# Calculated transverse speed of sound and shear modulus of crystals of three elements

For 8 crystals of three elements, the table reports transverse speed of sound and shear modulus as obtained from calculations with SevenNet-l3i5. These calculations were carried out in SevenNet 0.13.0.

```json
[
  {"crystal": "Si4GeC5 (R3m)", "transverse speed of sound (km/s)": 5.742, "shear modulus (GPa)": 123.7},
  {"crystal": "AlBP2 (P-4m2)", "transverse speed of sound (km/s)": 4.584, "shear modulus (GPa)": 58.5},
  {"crystal": "Ti2SO3 (Amm2)", "transverse speed of sound (km/s)": 4.008, "shear modulus (GPa)": 62.5},
  {"crystal": "Zr2HfN3 (C2/m)", "transverse speed of sound (km/s)": 3.663, "shear modulus (GPa)": 123.9},
  {"crystal": "IrWO5 (Amm2)", "transverse speed of sound (km/s)": 2.833, "shear modulus (GPa)": 64.3},
  {"crystal": "Fe3NiSb4 (P2/m)", "transverse speed of sound (km/s)": 2.181, "shear modulus (GPa)": 41.1},
  {"crystal": "Y4InCu3 (Im-3m)", "transverse speed of sound (km/s)": 2.033, "shear modulus (GPa)": 24.8},
  {"crystal": "RbNbSe3 (Amm2)", "transverse speed of sound (km/s)": 1.580, "shear modulus (GPa)": 12.0}
]
```

At 123.9 GPa, the shear modulus of Zr2HfN3 is the highest in the set. At 12.0 GPa, that of RbNbSe3 is the lowest. The data show a tendency for the transverse speed of sound and the shear modulus to move together. A crystal with a higher transverse speed of sound mostly has a higher shear modulus. The trend does not hold for AlBP2 relative to Zr2HfN3. The transverse speed of sound is higher for AlBP2 (4.584 km/s) than for Zr2HfN3 (3.663 km/s). The shear modulus of AlBP2 (58.5 GPa) is nonetheless lower than that of Zr2HfN3 (123.9 GPa).